Computed outward shift of the neighbours and maximum gap near the Fermi level for point defects in crystals that contain indium

Calculations with r2SCAN in the unnamed code gave the outward shift of the neighbours and maximum gap near the Fermi level of 8 point defects in crystals that contain indium, which are collected in the table below.

| crystal | crystal structure | defect | mean outward shift of neighbours (Å) | max. gap near the Fermi level (eV) |
|---|---|---|---|---|
| In3SbAsP | Imm2 | In vacancy (next to 2 As and 2 P), cell of 29 atoms | -0.20 | 0.24 |
| In6As5P | Cm | In vacancy (site 5 of 6), cell of 35 atoms | -0.29 | 0.33 |
| Al2InAsP2 | P3m1 | As-on-Al antisite (next to 3 As and 1 P), cell of 54 atoms | 0.13 | 0.48 |
| NaSrIn3P4 | P-43m | In-on-Sr antisite, cell of 36 atoms | -0.27 | 0.50 |
| Ga2In4As3P3 | Cm | Ga-on-In antisite (site 4 of 4), cell of 36 atoms | -0.14 | 0.64 |
| Ba2YInTe5 | Cmc2_1 | Te-on-In antisite, cell of 36 atoms | 0.13 | 0.65 |
| Zn2InCuSe4 | I-42m | Zn vacancy, cell of 31 atoms | -0.11 | 0.95 |
| GaInO3 | Cm | O vacancy (site 2 of 6), cell of 29 atoms | -0.31 | 2.38 |

No clear relation between the maximum gap near the Fermi level and the outward shift of the neighbours was apparent in this table. Of the crystals in the table, the O vacancy in GaInO3 had the largest maximum gap near the Fermi level, at 2.38 eV, and the In vacancy in In3SbAsP the smallest, at 0.24 eV. With almost the same maximum gap near the Fermi level (0.64 eV against 0.65 eV), the Ga-on-In antisite in Ga2In4As3P3 and the Te-on-In antisite in Ba2YInTe5 still differed markedly in outward shift of the neighbours (-0.14 Å against 0.13 Å). For the 5 crystals in the table that contain phosphorus, the maximum gap near the Fermi level averaged 0.44 eV. The remaining crystals averaged 1.33 eV.